**Outward shift of the neighbours and maximum shift of a host atom of cadmium vacancies in crystals that contain sulfur**

This table covers 12 cadmium vacancies in crystals that contain sulfur. It gives their outward shift of the neighbours and maximum shift of a host atom, calculated with Stillinger-Weber. The program was LAMMPS.

| crystal | crystal structure | defect | mean outward shift of neighbours (Å) | max. shift of a host atom (Å) |
|---|---|---|---|---|
| Cd6TeSe2S3 | Cm | Cd vacancy (site 5 of 6), cell of 35 atoms | 0.082 | 0.113 |
| Cd6TeS5 | P3m1 | Cd vacancy (site 3 of 6), cell of 35 atoms | 0.036 | 0.043 |
| Zn2Cd2SeS3 | P3m1 | Cd vacancy (site 2 of 2), cell of 31 atoms | -0.296 | 0.419 |
| Cd8Te6SeS | Pmm2 | Cd vacancy (next to 1 Se and 3 Te), cell of 31 atoms | -0.367 | 0.542 |
| Zn3Cd3SeS5 | P3m1 | Cd vacancy (site 1 of 3), cell of 35 atoms | -0.467 | 0.548 |
| ZnCd2S3 | Imm2 | Cd vacancy, cell of 29 atoms | -0.473 | 0.494 |
| Cd3SeS2 | P3m1 | Cd vacancy (next to 1 S and 3 Se), cell of 23 atoms | -0.036 | 0.052 |
| Cd2SeS | P-4m2 | Cd vacancy (next to 4 Se), cell of 23 atoms | -0.504 | 0.513 |
| Cd4SeS3 | P3m1 | Cd vacancy (site 2 of 4), cell of 31 atoms | -0.045 | 0.065 |
| Cd4Hg2Se5S | Cm | Cd vacancy (site 1 of 4), cell of 35 atoms | -0.531 | 0.588 |
| Cd5Te4S | R3m | Cd vacancy (site 4 of 5), cell of 29 atoms | -0.544 | 0.597 |
| Cd5HgS6 | Cm | Cd vacancy (site 1 of 5), cell of 23 atoms | 0.000 | 0.005 |

The Cd vacancy in Cd5Te4S has the largest maximum shift of a host atom in the table, 0.597 Å. The Cd vacancy in Cd5HgS6 has the smallest maximum shift of a host atom, 0.005 Å. In most cases a larger maximum shift of a host atom goes with a smaller outward shift of the neighbours. This is a tendency, not a law. Compare the Cd vacancy in Cd6TeSe2S3 and the Cd vacancy in Cd3SeS2. The maximum shift of a host atom of the Cd vacancy in Cd6TeSe2S3 is larger: 0.113 Å against 0.052 Å. But its outward shift of the neighbours is larger: 0.082 Å against -0.036 Å.